## Table of mean nearest-neighbour distance and density for crystals that contain tin

This table covers mean nearest-neighbour distance and density for 9 crystals that contain tin. The numbers come from calculations. They were run in UPET 0.3.1 with PET-OMAD-S. The atomic mass column needs no calculation. The formula fixes it.

```
crystal,mean atomic mass (u),mean nearest-neighbour distance (Å),density (g/cm³)
SnPb3Se2S2 (Cmmm),120.3,2.963,7.52
CsSnBrCl2 (P4/mmm),80.5,3.005,3.82
Tl2SnAs2S6 (P-3),79.1,2.453,5.27
Cu2SnS3 (Imm2),57.0,2.296,4.85
Mo6SnAs (Pm-3),96.2,2.532,10.30
SnSiO4 (P-42_1m),35.1,1.833,5.90
Si5Sn3 (P3m1),62.1,2.486,4.16
PbSnS2 (Pmm2),97.5,2.839,6.52
SnP (WC type),74.8,2.790,5.83
```

The mean nearest-neighbour distance tends to follow the mean atomic mass. Crystals whose mean atomic mass is higher mostly have a mean nearest-neighbour distance that is larger. Not every pair fits. PbSnS2 has the higher mean atomic mass, 97.5 u compared with 80.5 u for CsSnBrCl2. Its mean nearest-neighbour distance, 2.839 Å, is smaller than the 3.005 Å of CsSnBrCl2. The top value of the mean nearest-neighbour distance belongs to CsSnBrCl2: 3.005 Å. The bottom value belongs to SnSiO4: 1.833 Å.